Calculated change in volume per atom and distance to the site's neighbours for point defects in crystals that contain molybdenum

Below are change in volume per atom and distance to the site's neighbours of 12 point defects in crystals that contain molybdenum. All values were calculated in the unnamed code with HSE06.

| crystal | crystal structure | defect | change in volume (%) | mean distance to neighbours (Å) |
|---|---|---|---|---|
| BaMoO3 | cubic perovskite | 12.5% K | -1.0 | 2.8312 |
| Nb4WMo3 | P4/mmm | Ta-doped, cell of 32 atoms | 0.5 | 2.8123 |
| Mo3Ge | Pm-3n | Sb-doped, cell of 32 atoms | 1.3 | 2.8056 |
| Mo3Sn | Pm-3n | Ga-doped, cell of 32 atoms | -1.1 | 2.7678 |
| MoSi2 | I4/mmm | V-doped, cell of 27 atoms | -0.7 | 2.5667 |
| Mo5Si3 | I4/mcm | 5% V | -0.7 | 2.4806 |
| MoN | P6_3/mmc | 25% Na | 4.8 | 2.4322 |
| MoP | WC type | Re-doped, cell of 36 atoms | -0.2 | 2.4303 |
| Mo2C | P-31m | B-doped, cell of 27 atoms | 0.6 | 2.1248 |
| GaMo2C | P6_3/mmc | W-doped, cell of 32 atoms | 0.1 | 2.0922 |
| Ga2Mo2C | P6_3/mmc | 25% V | -2.9 | 2.0093 |
| MgMoO4 | C2/m | V-doped, cell of 24 atoms | -1.0 | 1.7037 |

Of all entries, MoN with 25% Na has the largest change in volume per atom and Ga2Mo2C with 25% V the smallest change in volume per atom, at 4.8 % and -2.9 %. These entries show no clear dependence of the distance to the site's neighbours on the change in volume per atom.